# Summary: Poisson's ratio, longitudinal speed of sound and bulk modulus of crystals of two elements

For 12 crystals of two elements I computed the Poisson's ratio, longitudinal speed of sound and bulk modulus with Stillinger-Weber in LAMMPS 22 Jul 2025. The table gives the results.

| crystal | structure | Poisson's ratio | longitudinal speed of sound (km/s) | bulk modulus (GPa) |
|---|---|---|---|---|
| GaN | wurtzite | 0.28 | 7.6 | 205.8 |
| GaN | zinc blende | 0.28 | 7.6 | 205.8 |
| ZnS | wurtzite | 0.37 | 5.2 | 79.5 |
| ZnS | zinc blende | 0.37 | 5.1 | 78.9 |
| CdS | P6_3mc | 0.22 | 4.9 | 61.1 |
| ZnSe | zinc blende | 0.31 | 4.3 | 62.5 |
| CdSe | wurtzite | 0.26 | 4.1 | 53.5 |
| ZnTe | wurtzite | 0.33 | 3.7 | 51.3 |
| ZnTe | R3m | 0.33 | 3.7 | 51.2 |
| ZnTe | zinc blende | 0.33 | 3.7 | 51.1 |
| HgS | wurtzite | 0.34 | 3.6 | 68.6 |
| HgTe | wurtzite | 0.35 | 2.8 | 42.3 |

The series ZnS (zinc blende) 78.9 GPa, ZnSe 62.5 GPa, ZnTe (zinc blende) 51.1 GPa changes a single element down its group, and the bulk modulus falls step by step. In general, where the bulk modulus is higher, the longitudinal speed of sound tends to be higher too. An exception to this tendency: HgS has a bulk modulus of 68.6 GPa, above the 53.5 GPa of CdSe, but its longitudinal speed of sound (3.6 km/s) is lower than that of CdSe (4.1 km/s). The 4 crystals that contain tellurium have a mean bulk modulus of 49.0 GPa, the others one of 102.0 GPa.